This table contains 11 crystals that contain cadmium with their formation energy and density, calculated with PBE in VASP 6.6.1.

| crystal | formation energy (eV/atom) | density (g/cm³) |
|---|---|---|
| Mg2Zn3Cd2Se7 (R3m) | -0.82 | 4.609 |
| CdSnO2 (R3m) | -0.99 | 6.357 |
| Cd5SeS4 (Immm) | -0.49 | 5.963 |
| CdHgAsCl (P3m1) | -0.27 | 5.545 |
| Zn6CdTe5Se2 (R3m) | -0.50 | 5.375 |
| Mn2Cd4Te3Se3 (Pm) | -0.42 | 5.182 |
| La2CdNiSb4 (P-4m2) | -0.69 | 7.404 |
| CdTiO3 (R3c) | -2.23 | 5.872 |
| Zn2CdO3 (I-4m2) | -1.27 | 5.839 |
| Zn3CdS4 (Amm2) | -0.74 | 4.192 |
| K2CdAu4S4 (Ibam) | -0.59 | 6.414 |

In this table, formation energy does not follow density in any clear way. Mean density: 5.004 g/cm³ for the 4 crystals that contain zinc, 6.105 g/cm³ for the rest. Among the crystals listed, density is highest for La2CdNiSb4 and lowest for Zn3CdS4, with 7.404 g/cm³ and 4.192 g/cm³ respectively. Similar density does not imply similar formation energy: CdTiO3 has 5.872 g/cm³ and -2.23 eV/atom, Zn2CdO3 has 5.839 g/cm³ and -1.27 eV/atom.